r2SCAN+D4 calculations in the unnamed plane-wave code gave the change in volume per atom, distance to the site's neighbours and substitution energy listed here for 9 phosphorus-doped crystals.

| crystal | crystal structure | defect | change in volume (%) | mean distance to neighbours (Å) | substitution energy (eV) |
|---|---|---|---|---|---|
| Zn2In2S5 | R3m | P-doped, cell of 36 atoms | 0.267 | 2.25 | 2.34 |
| Ca3SiO | Imma | P-doped, cell of 30 atoms | 7.077 | 2.59 | 6.34 |
| Ga3InSe3S | P3m1 | P-doped, cell of 32 atoms | -1.446 | 2.32 | 1.59 |
| Al2CuAgTe4 | I-4 | P-doped, cell of 32 atoms | -2.259 | 2.33 | 0.81 |
| BaAl2Se2S2 | Cccm | P-doped, cell of 28 atoms | 0.390 | 2.35 | 3.13 |
| Bi2Te2S | R-3m | P-doped, cell of 35 atoms | -2.190 | 2.70 | 1.64 |
| Ga3InSeS3 | P3m1 | P-doped, cell of 32 atoms | -0.986 | 2.30 | 1.68 |
| In2SeS2 | I4_1md | P-doped, cell of 40 atoms | 0.804 | 2.53 | 2.36 |
| InN | wurtzite | P-doped, cell of 48 atoms | -1.559 | 1.70 | 0.17 |

On the whole, the substitution energy is higher where the change in volume per atom is larger. Compare P-doped Ga3InSe3S and P-doped Bi2Te2S: the change in volume per atom of P-doped Ga3InSe3S is larger (-1.446 % against -2.190 %), but its substitution energy is lower (1.59 eV against 1.64 eV). Of all entries, P-doped Ca3SiO has the highest substitution energy (6.34 eV) and P-doped InN the lowest substitution energy (0.17 eV). Defect energies are for neutral defects, with atoms exchanged with the pure elements.